# Calculated maximum shift of a host atom and outward shift of the neighbours of rubidium vacancies

Using VASP 6.6.1 at the PBE level, we obtain the maximum shift of a host atom and outward shift of the neighbours for 10 rubidium vacancies. The table below summarizes them.

```json
[
  {"crystal": "RbNiCl3", "crystal structure": "P6_3/mmc", "defect": "Rb vacancy, cell of 29 atoms", "max. shift of a host atom (Å)": 0.082, "mean outward shift of neighbours (Å)": 0.05},
  {"crystal": "Rb", "crystal structure": "P-1", "defect": "Rb vacancy (site 2 of 8), cell of 23 atoms", "max. shift of a host atom (Å)": 0.517, "mean outward shift of neighbours (Å)": -0.15},
  {"crystal": "RbI", "crystal structure": "rock salt", "defect": "Rb vacancy, cell of 31 atoms", "max. shift of a host atom (Å)": 0.114, "mean outward shift of neighbours (Å)": 0.11},
  {"crystal": "RbLaS2", "crystal structure": "R-3m", "defect": "Rb vacancy, −2% biaxial strain in the (0001) plane, cell of 27 atoms", "max. shift of a host atom (Å)": 0.101, "mean outward shift of neighbours (Å)": 0.06},
  {"crystal": "Rb4TeS", "crystal structure": "R-3m", "defect": "Rb vacancy (4-fold site), cell of 23 atoms", "max. shift of a host atom (Å)": 0.299, "mean outward shift of neighbours (Å)": 0.09},
  {"crystal": "CsRbTeBr6", "crystal structure": "F-43m", "defect": "Rb vacancy, cell of 35 atoms", "max. shift of a host atom (Å)": 0.118, "mean outward shift of neighbours (Å)": 0.10},
  {"crystal": "RbF", "crystal structure": "P6_3/mmc", "defect": "Rb vacancy, cell of 31 atoms", "max. shift of a host atom (Å)": 0.249, "mean outward shift of neighbours (Å)": 0.23},
  {"crystal": "CsRb", "crystal structure": "P4/mmm", "defect": "Rb vacancy, cell of 31 atoms", "max. shift of a host atom (Å)": 0.172, "mean outward shift of neighbours (Å)": -0.03},
  {"crystal": "RbBr", "crystal structure": "rock salt", "defect": "Rb vacancy, cell of 31 atoms", "max. shift of a host atom (Å)": 0.160, "mean outward shift of neighbours (Å)": 0.16},
  {"crystal": "RbLuSe2", "crystal structure": "R-3m", "defect": "Rb vacancy, cell of 27 atoms", "max. shift of a host atom (Å)": 0.130, "mean outward shift of neighbours (Å)": 0.01}
]
```

We find no clear connection between the outward shift of the neighbours and the maximum shift of a host atom of these crystals. For the maximum shift of a host atom, the Rb vacancy in Rb marks the upper end of the table at 0.517 Å, and the Rb vacancy in RbNiCl3 marks the lower end at 0.082 Å.